For this exercise, the minimum direct gaps of 12 crystals that contain phosphorus were calculated with G0W0@PBE, using ABINIT, and collected in the table below. The calculations started from structures that had been relaxed with r2SCAN. The mean atomic mass needed no calculation of the kind described above, since it followed from the formula alone.

```
crystal            mean atomic mass (u)  minimum direct gap (eV)
AlPO4 (I-4)                       20.33                     8.97
BP (zinc blende)                  20.89                     4.27
AlP (zinc blende)                 28.98                     4.12
AgPO3 (R3m)                       37.37                     3.94
BP (wurtzite)                     20.89                     3.59
Al3AsP2 (P3m1)                    36.30                     3.16
GaAlP2 (P-4m2)                    39.66                     2.37
GaP (wurtzite)                    50.35                     2.02
Ga3AsP2 (P3m1)                    57.67                     1.77
GaBP2 (P-4m2)                     35.62                     1.58
Ba2TlPCl2 (P-6m2)                 96.82                     1.44
In3AsP2 (P3m1)                    80.22                     0.60
```

The largest minimum direct gap in the table belonged to AlPO4, at 8.97 eV, while In3AsP2 had the smallest minimum direct gap, at 0.60 eV. The table showed a tendency for the mean atomic mass to be lower in crystals whose minimum direct gap was larger. Comparing GaAlP2 with GaBP2 gave a counterexample. The minimum direct gap of GaAlP2, 2.37 eV, was larger than that of GaBP2, 1.58 eV, whereas its mean atomic mass, 39.66 u, was higher than the 35.62 u found for GaBP2. We split the table into the 4 crystals that contain aluminium and the others. The mean minimum direct gap was 4.66 eV for the first group and 2.40 eV for the second. With only one element exchanged for its heavier group partner at each step, the minimum direct gap went down every time: Al3AsP2 3.16 eV, Ga3AsP2 1.77 eV, In3AsP2 0.60 eV.